The table lists the effective electron mass and volume per atom of 17 crystals that contain oxygen, calculated with r2SCAN in VASP.

| crystal | structure | electron mass (mₑ) | volume per atom (Å³) |
|---|---|---|---|
| Mg4ScAlO7 | P6_3/mmc | 0.5 | 11.242 |
| Sr2SnPbO6 | Fm-3m | 0.1 | 14.293 |
| MgZn3O4 | Pmm2 | 0.2 | 11.831 |
| LaYNb2O8 | P2 | 1.9 | 12.996 |
| TaNbSb2O10 | Pm | 0.5 | 13.673 |
| YSc2InO6 | R3 | 0.5 | 12.646 |
| NaScHf2O6 | Amm2 | 0.7 | 13.474 |
| Hf3N2O3 | Cmcm | 1.3 | 13.787 |
| NaSb3H2O9 | P-1 | 0.4 | 13.017 |
| BaSrZr2O6 | I-42m | 0.7 | 14.415 |
| Li4ZrTiO6 | C2 | 1.1 | 9.297 |
| TaSn2BiO6 | R-3 | 1.0 | 14.741 |
| Ba2Sb2O5 | P2_1/c | 0.6 | 17.871 |
| Rb2K2Br2O | I4/mmm | 0.4 | 33.232 |
| La2ScInO6 | P4/mmm | 0.8 | 13.766 |
| LaAlO3 | I4/mcm | 0.6 | 10.876 |
| Zn3CdO4 | Amm2 | 0.2 | 13.516 |

The volume per atom ranges from 9.297 Å³ for Li4ZrTiO6 to 33.232 Å³ for Rb2K2Br2O. Volume per atom varies independently of effective electron mass across the listed crystals, as far as the table shows.